Below are the calculated minimum optical phonon frequency, formation energy and volume per atom of 9 crystals that contain germanium. All values come from MACE-MPA-0+D3(BJ) calculations in MACE.

\begin{tabular}{lrrrr}
\hline
crystal & structure & min. optical phonon at Γ (cm⁻¹) & formation energy (eV/atom) & volume per atom (Å³) \\
\hline
GeSnSe4 & C2/m & 53.4 & -0.2967 & 23.497 \\
BaGeCO & P3m1 & 81.9 & -0.6158 & 17.832 \\
Ge2SnO6 & C222 & -109.0 & -1.6546 & 18.446 \\
Cs2Ag2SiGeO6 & C2 & 38.1 & -1.6878 & 18.113 \\
MgGeO3 & P4mm & -73.4 & -2.0929 & 11.246 \\
Si2GeSnO8 & P2/m & 154.5 & -2.3217 & 9.371 \\
ZrGeO4 & P-42\_1m & 94.3 & -2.6199 & 11.281 \\
Ti2GeO6 & C2 & 91.8 & -2.6781 & 16.581 \\
ZrSi4GeO12 & C2 & 52.4 & -2.8156 & 13.572 \\
\hline
\end{tabular}

Crystals with a larger volume per atom mostly have a higher formation energy as well. Ti2GeO6 does not follow this tendency: its volume per atom is larger than that of MgGeO3 (16.581 Å³ compared with 11.246 Å³), yet its formation energy is lower (−2.6781 eV/atom compared with −2.0929 eV/atom). Another case is ZrSi4GeO12, whose volume per atom (13.572 Å³) is larger than that of Si2GeSnO8 (9.371 Å³), while its formation energy (−2.8156 eV/atom) is lower than that of Si2GeSnO8 (−2.3217 eV/atom). With nearly equal volume per atom, 17.832 Å³ for BaGeCO and 18.113 Å³ for Cs2Ag2SiGeO6, the two crystals still differ clearly in formation energy, −0.6158 eV/atom compared with −1.6878 eV/atom. The volume per atom ranges from 9.371 Å³ for Si2GeSnO8 to 23.497 Å³ for GeSnSe4.

Negative entries in the phonon table denote imaginary frequencies. Their presence indicates that the structure is not stable in this form. Whether every crystal listed here can be synthesized is not established by these calculations. Some are known only as hypothetical structures.